Maximum zone-centre phonon frequency without LO shift, heat capacity at 300 K and entropy at 298 K of crystals of two elements

The maximum zone-centre phonon frequency without LO shift, heat capacity at 300 K and entropy at 298 K shown here were obtained from PBEsol calculations in VASP 6.6.1 for 14 crystals of two elements.

| crystal | max. phonon at Γ, no LO shift (cm⁻¹) | isobaric heat capacity at 300 K (J/(K·mol of atoms)) | entropy at 298 K (J/(K·mol of atoms)) |
|---|---|---|---|
| SrH2 (Pnma) | 1059.3 | 14.1 | 15.8 |
| NbB (Cmcm) | 623.8 | 18.4 | 15.5 |
| HfN (rock salt) | 511.0 | 20.0 | 22.0 |
| CaSi2 (P4_332) | 459.1 | 22.5 | 28.9 |
| NbP2 (C2/m) | 435.9 | 21.4 | 20.8 |
| InP (wurtzite) | 326.4 | 22.7 | 32.5 |
| VCr (CsCl type) | 324.4 | 22.9 | 23.4 |
| Al3Co (P4/mmm) | 318.7 | 23.0 | 24.8 |
| MgRh (CsCl type) | 286.9 | 23.6 | 29.9 |
| CuIr (P4/mmm) | 254.5 | 25.3 | 36.7 |
| SrLi (CsCl type) | 235.5 | 25.1 | 41.4 |
| NbPt2 (Immm) | 200.2 | 24.7 | 36.4 |
| CuI (zinc blende) | 145.3 | 24.7 | 44.4 |
| InCl (Cmcm) | 131.8 | 26.4 | 51.8 |

At the top end, the maximum zone-centre phonon frequency without LO shift of SrH2 was 1059.3 cm⁻¹. At the bottom end was InCl, with a maximum zone-centre phonon frequency without LO shift of 131.8 cm⁻¹. Crystals with a higher maximum zone-centre phonon frequency without LO shift tended to have a lower heat capacity at 300 K. CuIr and CuI went against this. With 254.5 cm⁻¹, CuIr had a higher maximum zone-centre phonon frequency without LO shift than CuI, which had 145.3 cm⁻¹. Even so, the heat capacity at 300 K of CuIr, 25.3 J/(K·mol of atoms), was higher than that of CuI, 24.7 J/(K·mol of atoms).